Computed effective electron mass and volume per atom of crystals of space group Cm that contain sulfur

For 13 crystals of space group Cm that contain sulfur, the effective electron mass and volume per atom were computed with the unnamed code using PBE. The values are collected in the table below.

| crystal | electron mass (mₑ) | volume per atom (Å³) |
|---|---|---|
| Ti4SN4O | 1.01 | 17.15 |
| ZnBe3TeSe2S | 0.30 | 19.35 |
| MgZn5S6 | 0.19 | 20.66 |
| Zn7HgSe2S6 | 0.13 | 21.77 |
| Mg2ZnCdS4 | 0.21 | 23.06 |
| Zn3Cd2Se2S3 | 0.11 | 23.71 |
| Mg3Zn2HgSe2S4 | 0.18 | 23.81 |
| LaLuTa2S8 | 0.52 | 24.00 |
| Ag4GeCS6 | 0.52 | 24.25 |
| Zn2Cd3Se2S3 | 0.10 | 24.91 |
| Cd5Se2S3 | 0.09 | 27.44 |
| Zn4Cd4Te7S | 0.07 | 31.39 |
| MgCd4Te4S | 0.09 | 33.58 |

The table shows a general tendency for the effective electron mass to decrease with increasing volume per atom, even if individual crystals depart from it. A comparison of Ag4GeCS6 with Zn7HgSe2S6 runs the other way. With 24.25 Å³ against 21.77 Å³, the volume per atom of Ag4GeCS6 is larger, while its effective electron mass, 0.52 mₑ against 0.13 mₑ, is larger. A further exception is provided by LaLuTa2S8 and MgZn5S6. Although LaLuTa2S8 has the larger volume per atom (24.00 Å³ against 20.66 Å³), its effective electron mass is larger than that of MgZn5S6 (0.52 mₑ against 0.19 mₑ). No crystal in the table exceeds MgCd4Te4S in volume per atom (33.58 Å³), and none falls below Ti4SN4O (17.15 Å³). Taken together, the 6 crystals that contain cadmium reach a mean volume per atom of 27.35 Å³. For the remaining crystals the mean is 21.57 Å³.

Volumes from PBE tend to be slightly larger than measured ones, which makes the densities slightly too low. Whether every crystal listed here can actually be made is not something such calculations reveal, and some are known only on paper.